Values of density, band gap and mean nearest-neighbour distance across crystals of space group P-43m

Using SIESTA 5.4.2 at the WC level, we calculated the density, band gap and mean nearest-neighbour distance of 10 crystals of space group P-43m. The table summarizes the results. Unlike the other columns, the mean atomic mass comes directly from the formula, not from the calculations. Band gaps calculated with WC are usually smaller than measured values.

<table>
<tr><th>crystal</th><th>density (g/cm³)</th><th>band gap (eV)</th><th>mean atomic mass (u)</th><th>mean nearest-neighbour distance (Å)</th></tr>
<tr><td>CrReO4</td><td>6.144</td><td>0.00</td><td>50</td><td>1.8112</td></tr>
<tr><td>Mg3Sb2P4</td><td>3.157</td><td>0.00</td><td>49</td><td>2.6537</td></tr>
<tr><td>ScAl3N4</td><td>3.295</td><td>3.16</td><td>23</td><td>1.9387</td></tr>
<tr><td>In4Sb3As</td><td>5.566</td><td>0.00</td><td>112</td><td>2.7469</td></tr>
<tr><td>Mg3HgTe4</td><td>4.766</td><td>1.37</td><td>98</td><td>2.8056</td></tr>
<tr><td>In4SbAs3</td><td>5.518</td><td>0.00</td><td>101</td><td>2.6870</td></tr>
<tr><td>TaCu3Se4</td><td>6.394</td><td>1.59</td><td>86</td><td>2.4499</td></tr>
<tr><td>Sc3AlN4</td><td>3.400</td><td>2.50</td><td>27</td><td>2.0034</td></tr>
<tr><td>CdHg3Se4</td><td>7.337</td><td>0.00</td><td>129</td><td>2.6595</td></tr>
<tr><td>Al4As3P</td><td>3.337</td><td>1.28</td><td>45</td><td>2.4276</td></tr>
</table>

The density spans from 3.157 g/cm³ for Mg3Sb2P4 to 7.337 g/cm³ for CdHg3Se4. Crystals with a higher mean atomic mass tend to have a higher density as well. The trend does not hold for Mg3Sb2P4 and Sc3AlN4. Although the mean atomic mass of Mg3Sb2P4 is higher (49 u versus 27 u), its density, 3.157 g/cm³, is lower than that of Sc3AlN4, 3.400 g/cm³. The lower density of Mg3Sb2P4 relative to Sc3AlN4 arises from its larger volume per atom, 25.736 Å³ compared with 13.301 Å³. This outweighs its higher mean atomic mass. The comparison of In4Sb3As with TaCu3Se4 shows the same kind of deviation, as In4Sb3As has a higher mean atomic mass, 112 u compared with 86 u, and nevertheless a lower density, 5.566 g/cm³ compared with 6.394 g/cm³. Heavier atoms would raise the density of In4Sb3As, but they occupy 33.546 Å³ each, compared with 22.318 Å³ in TaCu3Se4. The larger volume per atom makes In4Sb3As the less dense of the two. For the 3 crystals that contain aluminium, the density averages 3.344 g/cm³, compared with 5.555 g/cm³ for the rest.